# Results for crystals of space group P3m1: bulk modulus, mean nearest-neighbour distance and density

The table lists bulk modulus, mean nearest-neighbour distance and density for 13 crystals of space group P3m1. We compute all values with rVV10 in the unnamed plane-wave code.

| crystal | bulk modulus (GPa) | mean nearest-neighbour distance (Å) | density (g/cm³) |
|---|---|---|---|
| Ge3I5Br | 20 | 3.015 | 4.84 |
| Ga4TeSeS2 | 32 | 2.479 | 4.49 |
| Zr4Te3Se3S2 | 35 | 2.746 | 5.33 |
| ZrSnSeS3 | 36 | 2.628 | 4.39 |
| Ti4Te3Se3S2 | 37 | 2.605 | 4.99 |
| Sc3GeSbSe7 | 39 | 2.739 | 4.81 |
| MoSnSeS3 | 41 | 2.560 | 4.90 |
| W4Te7Se | 42 | 2.738 | 9.12 |
| WMoSe2S2 | 55 | 2.505 | 6.97 |
| Mo4TeS7 | 55 | 2.467 | 5.25 |
| PtSO | 80 | 2.248 | 9.08 |
| Pt4Se3SO4 | 84 | 2.293 | 9.90 |
| InB5SbN5 | 88 | 1.644 | 5.29 |

Pt4Se3SO4 has the highest density in the table, at 9.90 g/cm³, and ZrSnSeS3 the lowest, at 4.39 g/cm³. The table shows the density mostly following the bulk modulus: higher bulk modulus, higher density. Compare MoSnSeS3 with Zr4Te3Se3S2: the bulk modulus of MoSnSeS3 is higher (41 GPa against 35 GPa), and still its density is lower, at 4.90 g/cm³ against 5.33 g/cm³. The comparison of InB5SbN5 with W4Te7Se yields a further exception. Here InB5SbN5 shows the higher bulk modulus, 88 GPa against 42 GPa for W4Te7Se, and still its density is lower, namely 5.29 g/cm³ rather than 9.12 g/cm³. The calculations say nothing about whether all these crystals can be made. Some exist only on paper.